**Crystals of two elements: volume per atom and estimated Vickers hardness**

This table holds the volume per atom and estimated Vickers hardness of 9 crystals of two elements. The numbers come from PET-OMAD-S+D3(BJ) calculations run in UPET.

```
crystal	structure	volume per atom (Å³)	estimated Vickers hardness (GPa)
SnC7	P-43m	7.9	29.96
Ge3C5	Cm	10.1	22.92
AlN	zinc blende	10.3	17.43
Sn3N4	I-43d	14.3	3.82
InN	zinc blende	15.2	7.70
AlP	zinc blende	20.0	6.44
GaSb	zinc blende	27.5	3.97
AlSb	wurtzite	28.2	4.15
InSb	wurtzite	33.3	2.73
```

InSb has the largest volume per atom in the table, with 33.3 Å³. SnC7 has the smallest volume per atom, with 7.9 Å³. As a rule, a higher estimated Vickers hardness comes with a smaller volume per atom. There may be exceptions. Not all crystals follow it. AlP has a higher estimated Vickers hardness than Sn3N4, 6.44 GPa versus 3.82 GPa. Its volume per atom, however, is larger: 20.0 Å³ versus 14.3 Å³. The mean volume per atom is 29.7 Å³ for the 3 crystals that contain antimony. It is 13.0 Å³ for the remaining crystals.